Computed density, Young's modulus and Poisson's ratio in a set of crystals that contain magnesium

Calculations with PBEsol in GPAW gave the density, Young's modulus and Poisson's ratio of 7 crystals that contain magnesium, which are collected in the table.

| crystal | structure | density (g/cm³) | Young's modulus (GPa) | Poisson's ratio |
|---|---|---|---|---|
| Mg4Se3S | P-43m | 3.0 | 42.5 | 0.359 |
| Mg3ZnS4 | Pm-3m | 3.3 | 133.5 | 0.232 |
| Mg3ZnSe4 | P-43m | 3.7 | 46.5 | 0.350 |
| Mg2Cd2SeS3 | Amm2 | 3.8 | 46.4 | 0.365 |
| Mg3ZnO4 | Pm-3m | 4.4 | 273.1 | 0.227 |
| LaMg2Ag | Heusler | 5.3 | 48.8 | 0.337 |
| Lu2MgIn | Heusler | 8.5 | 75.8 | 0.294 |

The highest Young's modulus in the table is that of Mg3ZnO4, at 273.1 GPa, and the lowest is that of Mg4Se3S, at 42.5 GPa. In general, the Young's modulus is lower where the Poisson's ratio is higher. Mg2Cd2SeS3 and Mg4Se3S do not follow the tendency. The Poisson's ratio is 0.365 for Mg2Cd2SeS3 and 0.359 for Mg4Se3S, so higher for Mg2Cd2SeS3, while the Young's modulus of Mg2Cd2SeS3 (46.4 GPa) is higher than that of Mg4Se3S (42.5 GPa). Averaged over the 3 crystals that contain zinc, the Young's modulus is 151.0 GPa, against 53.4 GPa for the remaining crystals.